For 10 crystals that contain selenium, the minimum direct gap, mean nearest-neighbour distance and density were computed with rev-vdW-DF2 using VASP 6.6.1, and the results are collected in the following table.

```
crystal            minimum direct gap (eV)  mean nearest-neighbour distance (Å)  density (g/cm³)
LuTlSe2 (R-3m)                        1.73                                2.938            8.059
WMo3Te3Se5 (P3m1)                     0.67                                2.595            7.783
ZnPb4Se4S (I4mm)                      0.73                                2.771            7.590
Bi6Te7Se2 (C2/m)                      0.31                                3.017            7.581
Sb2Te2Se (R3m)                        0.23                                2.978            6.266
MoSeS (P-6m2)                         0.83                                2.475            5.992
Ge2Sn2TeSe2S (Pm)                     0.37                                2.639            5.505
ZnCdSe2 (P-3m1)                       0.87                                2.570            5.391
ZrHfSeS3 (P3m1)                       1.02                                2.576            5.383
Se2C (Cmce)                           1.88                                1.712            3.342
```

The lowest density was calculated for Se2C, 3.342 g/cm³, whereas LuTlSe2 reaches the highest density in the set, 8.059 g/cm³. The mean nearest-neighbour distances roughly follow the densities, with the larger mean nearest-neighbour distances found mostly among the crystals of higher density. This does not hold for WMo3Te3Se5 compared with Sb2Te2Se. With a higher density, 7.783 g/cm³ versus 6.266 g/cm³, WMo3Te3Se5 nonetheless has a smaller mean nearest-neighbour distance, 2.595 Å versus 2.978 Å.